# Calculated volume per atom, elastic constant C44 and Debye temperature across crystals of two elements

The chgnet package was used to compute the volume per atom, elastic constant C44 and Debye temperature of 17 crystals of two elements with CHGNet 0.3.0. The table collects the results.

<table>
<tr><th>crystal</th><th>volume per atom (Å³)</th><th>C44 (GPa)</th><th>elastic Debye temperature (K)</th></tr>
<tr><td>Be5Au (F-43m)</td><td>9.633</td><td>34</td><td>346.7</td></tr>
<tr><td>ZnO (rock salt)</td><td>10.153</td><td>61</td><td>387.0</td></tr>
<tr><td>FeSi (P2_13)</td><td>10.940</td><td>39</td><td>327.5</td></tr>
<tr><td>VMn (CsCl type)</td><td>11.923</td><td>30</td><td>311.6</td></tr>
<tr><td>VFe (CsCl type)</td><td>12.022</td><td>30</td><td>295.7</td></tr>
<tr><td>ZrN (rock salt)</td><td>12.284</td><td>45</td><td>379.4</td></tr>
<tr><td>WSi2 (P6_422)</td><td>13.610</td><td>12</td><td>217.9</td></tr>
<tr><td>MgPd3 (Cu3Au type)</td><td>15.694</td><td>40</td><td>217.6</td></tr>
<tr><td>La2O3 (P-3m1)</td><td>16.691</td><td>35</td><td>216.5</td></tr>
<tr><td>ZnS (rock salt)</td><td>16.725</td><td>21</td><td>327.1</td></tr>
<tr><td>ZnAg3 (Cu3Au type)</td><td>17.204</td><td>21</td><td>166.0</td></tr>
<tr><td>CdPd (WC type)</td><td>17.920</td><td>16</td><td>158.4</td></tr>
<tr><td>DyAl2 (cubic Laves)</td><td>20.279</td><td>11</td><td>174.4</td></tr>
<tr><td>HgS (rock salt)</td><td>21.743</td><td>7</td><td>95.2</td></tr>
<tr><td>LaAl2 (cubic Laves)</td><td>22.482</td><td>10</td><td>188.6</td></tr>
<tr><td>Na3P (P6_3/mmc)</td><td>23.603</td><td>6</td><td>261.0</td></tr>
<tr><td>Na3As (P6_3/mmc)</td><td>25.630</td><td>4</td><td>175.5</td></tr>
</table>

There is a clear trend. A larger volume per atom tends to come with a lower elastic constant C44. A few crystals may break it. The tendency does not hold for ZrN and Be5Au. With 12.284 Å³ against 9.633 Å³, ZrN has the larger volume per atom, but with 45 GPa against 34 GPa, its elastic constant C44 is higher. Likewise, compare MgPd3 with VMn. The volume per atom is 15.694 Å³ for MgPd3 and 11.923 Å³ for VMn. The elastic constant C44 is 40 GPa for MgPd3 and 30 GPa for VMn. Here the crystal with the larger volume per atom has the elastic constant C44 that is higher. The volume per atom ranges from 9.633 Å³ for Be5Au up to 25.630 Å³ for Na3As.